## Table of density, lattice parameter a and formation energy for crystals of space group Pmmn that contain titanium

The table lists density, lattice parameter a and formation energy for 6 crystals of space group Pmmn that contain titanium, calculated with PET-MAD-S 1.6 in UPET.

\begin{tabular}{lrrr}
\hline
crystal & density (g/cm³) & a (Å) & formation energy (eV/atom) \\
\hline
ZrTiSi4 & 4.507 & 3.601 & -0.59 \\
TiV & 5.429 & 2.571 & 0.14 \\
ZrTi & 5.582 & 3.122 & 0.08 \\
TiNb & 6.567 & 2.727 & 0.10 \\
TiTa & 10.739 & 2.771 & 0.09 \\
TiW & 11.701 & 2.651 & 0.24 \\
\hline
\end{tabular}

A larger lattice parameter a generally goes with a lower formation energy here, though not in every case. One exception: the lattice parameter a of TiW is larger than that of TiV, 2.651 Å against 2.571 Å, yet its formation energy, 0.24 eV/atom, is higher than 0.14 eV/atom. Of all entries, ZrTiSi4 has the largest lattice parameter a, 3.601 Å, and TiV the smallest lattice parameter a, 2.571 Å.